We calculated the density and shear modulus of 8 crystals that contain tungsten with PBE+D3(BJ), using GPAW 26.7.0. The results are shown in the table below.

| crystal | structure | density (g/cm³) | shear modulus (GPa) |
|---|---|---|---|
| WMoSe3S | Cm | 7.95 | 44 |
| Au2WS4 | P-42m | 6.91 | 17 |
| Cu2WSe2S2 | Fmm2 | 5.84 | 22 |
| WSeS | P6_3mc | 8.81 | 48 |
| WTeSe | P-6m2 | 9.89 | 44 |
| WMoO4 | Cm | 8.33 | 59 |
| WO2 | rutile | 10.77 | 153 |
| WS2 | CdI2 type | 7.98 | 41 |

The density spans a range from 5.84 g/cm³ for Cu2WSe2S2 up to 10.77 g/cm³ for WO2. These are the lowest and highest values in the table. In this table, a higher shear modulus mostly comes with a higher density. We should read this as a tendency, since not every pair of crystals follows it. We can see an exception when we compare WMoO4 with WTeSe. WMoO4 has the higher shear modulus (59 GPa against 44 GPa), and yet its density of 8.33 g/cm³ is lower than the 9.89 g/cm³ of WTeSe. The 5 crystals that contain sulfur have a mean density of 7.50 g/cm³, while the rest have a mean of 9.66 g/cm³.